### Computed longitudinal speed of sound and Young's modulus for a set of crystals that contain barium

This data set lists the longitudinal speed of sound and Young's modulus of 8 crystals that contain barium, all calculated with SevenNet-l3i5 in SevenNet.

| crystal | longitudinal speed of sound (km/s) | Young's modulus (GPa) |
|---|---|---|
| Ba2TaGaO6 (Fm-3m) | 5.786 | 203 |
| BaAl4Si3 (P4/mmm) | 3.845 | 22 |
| Ba2ZnWO6 (Fm-3m) | 4.983 | 119 |
| Ba4CaO5 (I4/m) | 4.682 | 95 |
| BaSrCu4O4 (I-4m2) | 4.235 | 63 |
| Ba2CoNiSe4 (P4mm) | 3.405 | 44 |
| Ba3Na3Bi2P (P-6) | 3.100 | 36 |
| BaCaZr2O6 (Pmm2) | 6.367 | 152 |

In general, the longitudinal speed of sound follows the Young's modulus: where the Young's modulus is higher, the longitudinal speed of sound is usually higher too. One departure from this trend is Ba2TaGaO6: its Young's modulus of 203 GPa is higher than that of BaCaZr2O6 (152 GPa), yet its longitudinal speed of sound, 5.786 km/s, is lower than the 6.367 km/s of BaCaZr2O6.

The longitudinal speed of sound is highest for BaCaZr2O6, with 6.367 km/s, and lowest for Ba3Na3Bi2P, with 3.100 km/s. For the 5 crystals that contain oxygen, the mean longitudinal speed of sound comes to 5.211 km/s, against 3.450 km/s for the other entries. Whether every crystal in this set can be made is not something these calculations reveal, and some of the structures exist only on paper.